## Mean nearest-neighbour distance and density of crystals that contain niobium

This exercise uses 12 crystals that contain niobium. Their mean nearest-neighbour distance and density come from calculations with MACE-MPA-0 in MACE 0.3.16. Unlike the other values, the mean atomic mass follows directly from the formula.

<table>
<tr><th>crystal</th><th>structure</th><th>mean nearest-neighbour distance (Å)</th><th>density (g/cm³)</th><th>mean atomic mass (u)</th></tr>
<tr><td>Hf2NbCN2</td><td>I4mm</td><td>2.2234</td><td>11.621</td><td>81.7</td></tr>
<tr><td>Nb4VCr2N7</td><td>C2/m</td><td>2.0876</td><td>7.270</td><td>44.6</td></tr>
<tr><td>Ti2Nb2CN</td><td>Pm</td><td>2.1255</td><td>6.419</td><td>51.3</td></tr>
<tr><td>NbPdSi</td><td>P-62m</td><td>2.5105</td><td>8.393</td><td>75.8</td></tr>
<tr><td>Nb4Zn3Al6Si3</td><td>Pmm2</td><td>2.6096</td><td>5.648</td><td>50.9</td></tr>
<tr><td>ScNb2AlO8</td><td>Cm</td><td>1.9191</td><td>4.014</td><td>32.1</td></tr>
<tr><td>ScNbSi2O8</td><td>I-4m2</td><td>1.7204</td><td>4.112</td><td>26.8</td></tr>
<tr><td>LuNbPb2O6</td><td>P4/mmm</td><td>2.1980</td><td>8.813</td><td>77.8</td></tr>
<tr><td>NbCoCu</td><td>Imma</td><td>2.5156</td><td>9.080</td><td>71.8</td></tr>
<tr><td>TaNbAl6</td><td>P4/mmm</td><td>2.6732</td><td>5.888</td><td>54.5</td></tr>
<tr><td>TaNbTe8</td><td>P422</td><td>2.8945</td><td>7.247</td><td>129.5</td></tr>
<tr><td>Nb2O5</td><td>I4/mmm</td><td>1.9286</td><td>3.243</td><td>38.0</td></tr>
</table>

Sort the crystals by density. The mean atomic mass then mostly grows as well. So a higher density tends to mean a higher mean atomic mass. The trend fails for NbCoCu and TaNbTe8. Their density values are 9.080 g/cm³ and 7.247 g/cm³. Their mean atomic mass values are 71.8 u and 129.5 u. The mean atomic mass of NbCoCu is lower, although its density is higher. Why is TaNbTe8 less dense than NbCoCu, although its atoms are heavier? Its atoms take up more room: 29.67 Å³ per atom against 13.13 Å³. Density is the mean atomic mass divided by the volume per atom, so this explains the result. Split the table in two. The 4 crystals that contain oxygen have a mean density of 5.046 g/cm³. The rest have 7.696 g/cm³.